A table of films with (11-20) faces and their mean nearest-neighbour distance, electron affinity, ionisation energy and minimum direct gap

This table collects 13 films with (11-20) faces together with their mean nearest-neighbour distance, electron affinity, ionisation energy and minimum direct gap. The values come from calculations with PBEsol, run in VASP.

| crystal | crystal structure | film | mean nearest-neighbour distance (Å) | electron affinity (eV) | ionisation energy (eV) | minimum direct gap (eV) |
|---|---|---|---|---|---|---|
| AlB2N3(11-20) | P3m1 | 6.9 Å | 1.5620 | 3.255 | 5.15 | 2.10 |
| Al4C3(11-20) | R-3m | 8.3 Å | 1.9589 | 3.858 | 4.83 | 1.18 |
| Y3Al3Se2O7(11-20) | – | 8 Å, Se at the surface | 2.0096 | 4.394 | 6.94 | 2.60 |
| Y2ScAlN4(11-20) | R3m | 4.9 Å | 2.1013 | 2.969 | 3.31 | 0.34 |
| Al2InP3(11-20) | P3m1 | 4.0 Å | 2.3319 | 3.790 | 5.84 | 2.17 |
| MgZnCd2S4(11-20) | P3m1 | 4.0 Å | 2.3537 | 3.561 | 6.35 | 2.79 |
| AlGa2In2P5(11-20) | R3m | 6.0 Å | 2.3754 | 4.906 | 5.40 | 0.63 |
| Al5As4P(11-20) | R3m | 6.0 Å | 2.4151 | 5.173 | 5.42 | 0.28 |
| Mg4TeS3(11-20) | P3m1 | 10.4 Å | 2.4435 | 3.247 | 5.54 | 2.29 |
| InAgSe2(11-20) | R-3m | 3.9 Å | 2.4546 | 3.576 | 5.92 | 2.34 |
| GaIn4As3P2(11-20) | R3m | 4.2 Å | 2.4838 | 3.661 | 5.27 | 1.77 |
| Al2Ga2InSb5(11-20) | R3m | 4.4 Å | 2.6346 | 3.807 | 4.96 | 1.33 |
| KSr2AsI2(11-20) | P-6m2 | 4.5 Å | 3.1410 | 2.323 | 3.55 | 1.25 |

Crystals with a larger minimum direct gap mostly have a higher ionisation energy as well. The trend is not followed by Al2Ga2InSb5(11-20) and Al5As4P(11-20). The minimum direct gap of Al2Ga2InSb5(11-20) is larger (1.33 eV, against 0.28 eV for Al5As4P(11-20)), while the ionisation energy of Al2Ga2InSb5(11-20), at 4.96 eV, is lower than the 5.42 eV of Al5As4P(11-20). Of all the crystals in the table, Y3Al3Se2O7(11-20) has the highest ionisation energy, 6.94 eV, and Y2ScAlN4(11-20) has the lowest, 3.31 eV.